Values: band gap, mean nearest-neighbour distance and density of 10 crystals of space group Pm-3m, obtained from PBEsol calculations run in SIESTA 5.4.2. The mean atomic mass is not a calculated result but follows from the formula.

```
crystal,band gap (eV),mean nearest-neighbour distance (Å),mean atomic mass (u),density (g/cm³)
Hf3NbC4,0.0,2.285,85,11.77
Li8TeS3,2.4,2.538,23,2.24
Ca3SbN,0.3,2.602,51,3.83
Ta4CN3,0.0,2.198,97,15.21
K3ClO,1.0,2.764,34,2.11
Li3TlTe3,0.0,2.982,87,4.76
Zn3SbN,0.0,2.287,66,7.31
Li4I3Cl,4.3,2.890,55,3.82
Nb4CN3,0.0,2.203,53,8.27
Ca3SnSe4,0.2,2.958,69,4.45
```

With density 3.83 g/cm³ for Ca3SbN and 3.82 g/cm³ for Li4I3Cl, the two are close, yet their band gaps differ clearly: 0.3 eV against 4.3 eV. Where the density is higher, the band gap tends to be smaller.

Li4I3Cl goes against this: its density is higher than that of K3ClO (3.82 g/cm³ against 2.11 g/cm³), yet its band gap is larger (4.3 eV against 1.0 eV). The 3 crystals that contain lithium have a mean band gap of 2.2 eV, the others one of 0.2 eV.